The table holds 10 crystals of space group Pm with their Young's modulus and volume per atom, all calculated with MACE-MPA-0 using MACE.

```
crystal       Young's modulus (GPa)  volume per atom (Å³)
Fe2PtRhB4                       178                  9.32
TaSi8SnC10                      270                 11.47
MnFe5Co2NiPt                    150                 12.18
HfTiNb4Mn2P4                    201                 14.65
PdPt5Si5Ge                      168                 14.70
Zr2TiNiSi4                      104                 15.42
Zr2Ni2SiGe3                     119                 15.81
InCu3Ag2Sn2                      31                 18.77
Sn2Pb2Te2SeS                     37                 31.28
In3BiAsP                         38                 31.78
```

As a rough rule, a larger volume per atom comes with a lower Young's modulus in these crystals. One exception is In3BiAsP: its volume per atom is larger than that of InCu3Ag2Sn2 (31.78 Å³ against 18.77 Å³), yet its Young's modulus is higher (38 GPa against 31 GPa). Averaged over the 3 crystals that contain platinum, the volume per atom is 12.07 Å³. For the rest it is 19.88 Å³.

A caveat: calculations of this kind don't show which of these crystals can be made, and a few exist only in theory.